I ran LDA calculations in Quantum ESPRESSO 7.5 for 11 crystals that contain indium, and the table below gives the minimum optical phonon frequency and band gap that came out of them.

```
crystal           min. optical phonon at Γ (cm⁻¹)  band gap (eV)
InAlN2 (P-6m2)                             −333.1          0.889
InBN2 (P-4m2)                               249.8          0.909
In3AsP2 (I-4m2)                              53.9          0.210
YScInN3 (Imm2)                              121.0          1.088
Sc2AlInN4 (P2/m)                            152.1          1.311
SrIn2H2 (P-3m1)                              89.1          0.000
InAlN2 (R-3m)                               188.4          2.031
In3As2P (I-4m2)                              49.4          0.000
ScInN2 (P3m1)                               123.8          1.559
GaInN2 (P-4m2)                              149.6          0.438
In2O (Pn-3m)                                −96.1          0.000
```

The band gap and the minimum optical phonon frequency broadly go together here, so that a larger band gap usually comes with a higher minimum optical phonon frequency. InAlN2 (P-6m2) and SrIn2H2 go against the trend. With a band gap of 0.889 eV, InAlN2 (P-6m2) lies above SrIn2H2 at 0.000 eV, while its minimum optical phonon frequency is lower, at −333.1 cm⁻¹ against 89.1 cm⁻¹. The minimum optical phonon frequency ranges from −333.1 cm⁻¹ for InAlN2 (P-6m2) up to 249.8 cm⁻¹ for InBN2.

Negative values in the phonon table are imaginary frequencies rather than real ones. Wherever they turn up, the structure cannot be stable in this form.